The following table holds 11 crystals of space group R-3m together with their elastic constant C33, transverse speed of sound and volume per atom, all calculated by me with PET-OMat-S in UPET 0.3.1.

```
crystal   C33 (GPa)  transverse speed of sound (km/s)  volume per atom (Å³)
K4CuAs2        36.1                              1.78                 36.34
Li4BrCl3       60.7                              2.76                 17.98
CuPTe2         82.8                              2.12                 21.97
Hg2SeS         86.9                              1.50                 23.09
Al3Rh         235.1                              3.33                 15.44
Zr2BC         269.6                              4.00                 13.83
Al3Co2        276.8                              3.37                 13.12
Ta7Cu6        277.8                              2.23                 15.16
Nb2Ru3N5      317.7                              2.71                 10.22
NbCr4C5       393.9                              4.60                  9.10
SiC4          771.3                              8.83                  7.65
```

The volume per atom ranges from 7.65 Å³ for SiC4 up to 36.34 Å³ for K4CuAs2. Crystals with a higher elastic constant C33 mostly have a smaller volume per atom. One counterexample is Hg2SeS compared with Li4BrCl3. Its elastic constant C33 is higher (86.9 GPa versus 60.7 GPa), while its volume per atom is larger (23.09 Å³ versus 17.98 Å³). The mean volume per atom is 24.49 Å³ among the 3 crystals that contain copper and 13.80 Å³ among the others.